The table lists the electron affinity, ionisation energy and minimum direct gap of 8 films that contain scandium, all calculated with rev-vdW-DF2 in CP2K. Before these calculations, all structures were relaxed with PBEsol.

| crystal | crystal structure | film | electron affinity (eV) | ionisation energy (eV) | minimum direct gap (eV) |
|---|---|---|---|---|---|
| CaScTlN2(11-20) | R3m | 3.4 Å | 2.40 | 3.26 | 0.968 |
| Sc2InN3(10-10) | P-3m1 | 8.4 Å | 3.78 | 3.94 | 0.229 |
| ScAlN2(001) | I4_1/amd | 6.3 Å | 2.58 | 4.03 | 1.449 |
| Sc3In2N5(100) | C2/m | 18.6 Å | 3.89 | 4.08 | 0.183 |
| Sc4InN5(001) | I4/m | 4.5 Å | 2.62 | 4.12 | 1.503 |
| ScInN2(010) | Cm | 8.9 Å | 3.50 | 4.72 | 1.221 |
| MgScSe2I(100) | I-4m2 | 4.3 Å | 3.62 | 5.30 | 1.878 |
| ScCuSe2(110) | I-42d | 4.0 Å | 3.89 | 5.61 | 1.758 |

Of all entries, MgScSe2I(100) shows the largest minimum direct gap and Sc3In2N5(100) the smallest, with 1.878 eV and 0.183 eV respectively. Where the minimum direct gap is larger, the ionisation energy is usually higher too. Compare CaScTlN2(11-20) and Sc3In2N5(100). Although the minimum direct gap of CaScTlN2(11-20) is larger (0.968 eV against 0.183 eV), its ionisation energy (3.26 eV) is lower than the 4.08 eV of Sc3In2N5(100). On average, the minimum direct gap is 0.784 eV for the 4 crystals that contain indium and 1.513 eV for the rest.